For 11 crystals of space group C2, the minimum direct gaps were computed with WC in GPAW, and the results appear in the table. The atomic positions and cells came from an earlier relaxation with PBEsol. No calculation was needed for the mean atomic mass, which followed from each formula.

| crystal | mean atomic mass (u) | minimum direct gap (eV) |
|---|---|---|
| Ti2GeO6 | 29.4 | 3.884 |
| SnC3O8 | 23.6 | 2.889 |
| SiGeSn2O8 | 38.8 | 2.680 |
| WSnS5 | 66.1 | 0.215 |
| AgAsO2 | 53.7 | 2.508 |
| ZrTi2O6 | 31.4 | 3.862 |
| Li2TaNbO6 | 38.4 | 3.830 |
| AlB2BiO6 | 35.4 | 4.431 |
| HfSi3Ge2N8 | 37.1 | 1.904 |
| ZrSi3O8 | 25.3 | 5.386 |
| Ge3SnO8 | 38.7 | 2.793 |

The minimum direct gap ranged from 0.215 eV for WSnS5 to 5.386 eV for ZrSi3O8. Where the mean atomic mass was higher, the minimum direct gap was usually smaller. A counterexample came from AlB2BiO6 and SnC3O8: with 35.4 u the mean atomic mass of AlB2BiO6 was higher than the 23.6 u of SnC3O8, but its minimum direct gap of 4.431 eV was larger than 2.889 eV. The mean minimum direct gap was 2.144 eV for the 4 crystals that contain tin and 3.686 eV for the remainder.